Computed band gaps in crystals that contain silicon

This table gives calculated values of the band gaps for 14 crystals that contain silicon. The calculations used HSE06@PBE as implemented in GPAW 26.7.0. The calculations start from structures that had already been relaxed with PBEsol. Unlike the other columns, the mean atomic mass is not calculated but taken from the formula of each crystal.

```
crystal,structure,mean atomic mass (u),band gap (eV)
Si3Ge4Sn,P-43m,62,0.743
Si5Ge,P2/m,36,1.093
Si5GeC6,P31m,24,1.307
Cd4SiSnO8,I-4,52,2.473
CdSi2PbO7,C2,44,2.841
Hf3Si3N8,R3,52,4.082
YInSi2O7,C2,34,5.485
Si6GeSnO16,C2,26,5.883
Ca2SiO4,Pnma,25,6.050
NaCaSiHO4,P2_1,20,6.354
HfSiO4,P2,45,6.484
SiGeC2O8,P1,21,6.804
SiO2,Fd-3m,20,7.174
NaLiAl2Si4O12,C2,19,7.425
```

The band gap ranges from 0.743 eV for Si3Ge4Sn to 7.425 eV for NaLiAl2Si4O12. There is a tendency for the mean atomic mass to be lower where the band gap is larger. The trend does not hold everywhere. Compared with Si5GeC6, HfSiO4 has a larger band gap (6.484 eV against 1.307 eV), but its mean atomic mass is higher (45 u against 24 u). The 10 crystals that contain oxygen have a mean band gap of 5.697 eV, compared with 1.806 eV for the others.